## Computed Poisson's ratio, minimum optical phonon frequency, density of states near the Fermi level and elastic constant C13 of crystals that contain silicon

Here we have 16 crystals that contain silicon. Their Poisson's ratio, minimum optical phonon frequency, density of states near the Fermi level and elastic constant C13 were computed with PBEsol, using the unnamed plane-wave code.

```
crystal   structure  Poisson's ratio  min. optical phonon at Γ (cm⁻¹)  DOS within 0.2 eV of the Fermi level (states/eV per atom)  C13 (GPa)
SiGe2Sn3       P3m1            0.249                               40                                                        0.0      27.79
Pd6SiGe2      P-62m            0.367                               63                                                        0.2     167.21
WSiC2           R3m            0.289                              133                                                        0.4     126.21
NbSiC2          R3m            0.327                              137                                                        0.5     110.91
Pt6SiGe2      P-62m            0.401                               52                                                        0.2     191.96
TaSi3C4        P3m1            0.269                               83                                                        0.3      87.41
SiGe2Pb3       P3m1            0.287                               27                                                        0.1      24.28
TaNi2Si2     I4/mmm            0.330                              136                                                        0.5     172.09
NbNi2Si2     I4/mmm            0.317                              162                                                        0.6     163.78
Ti3MoSi2      P-3m1            0.362                              146                                                        0.7      85.88
MoSiC2          R3m            0.308                              135                                                        0.4     121.99
Ti6SiGe2      P-62m            0.260                              135                                                        0.5     101.98
NbSi3C4        P3m1            0.291                               88                                                        0.3      85.49
Si2Ge3C        P3m1            0.242                               72                                                        0.1      45.90
VSiC2           R3m            0.306                              168                                                        0.5     109.95
MoSi3C4        P3m1            0.238                              113                                                        0.2      87.99
```

The elastic constant C13 and the Poisson's ratio tend to go up together: where the elastic constant C13 is higher, the Poisson's ratio is mostly higher as well. The tendency does not hold for WSiC2 compared with Ti3MoSi2. Although the elastic constant C13 of WSiC2 is higher, at 126.21 GPa against 85.88 GPa, its Poisson's ratio of 0.289 is lower than the 0.362 of Ti3MoSi2. A further counterexample: MoSi3C4 has a higher elastic constant C13 than SiGe2Pb3, 87.99 GPa compared with 24.28 GPa, and still its Poisson's ratio (0.238) is lower than that of SiGe2Pb3 (0.287). Looking at the elastic constant C13, Pt6SiGe2 sits at the top with 191.96 GPa, while SiGe2Pb3 is at the bottom with 24.28 GPa.